## Calculated transverse speed of sound and volume per atom of crystals that contain germanium

The table lists the transverse speed of sound and volume per atom of 9 crystals that contain germanium, calculated with PBE in the unnamed code.

| crystal | structure | transverse speed of sound (km/s) | volume per atom (Å³) |
|---|---|---|---|
| GeSnC6 | P-42m | 5.40 | 9.6 |
| Zn4SiGeSn2O12 | R3 | 3.74 | 10.5 |
| Si5GeN8 | Pm | 5.62 | 11.0 |
| TiGeO3 | cubic perovskite | 4.16 | 11.7 |
| Si3GeO8 | C2 | 3.63 | 15.3 |
| SiGe | NiAs type | 2.41 | 18.3 |
| GeSnF4 | C222_1 | 1.26 | 19.3 |
| K4GeCS6 | P-62m | 1.84 | 29.3 |
| GeSn | zinc blende | 2.34 | 30.0 |

On the whole, the volume per atom fell as the transverse speed of sound rose, though not in every case. This did not hold for GeSn and GeSnF4. GeSn had a higher transverse speed of sound (2.34 km/s, against 1.26 km/s for GeSnF4), and yet its volume per atom was larger: 30.0 Å³ against 19.3 Å³. Densities from PBE are usually slightly too low, since its volumes are slightly larger than measured.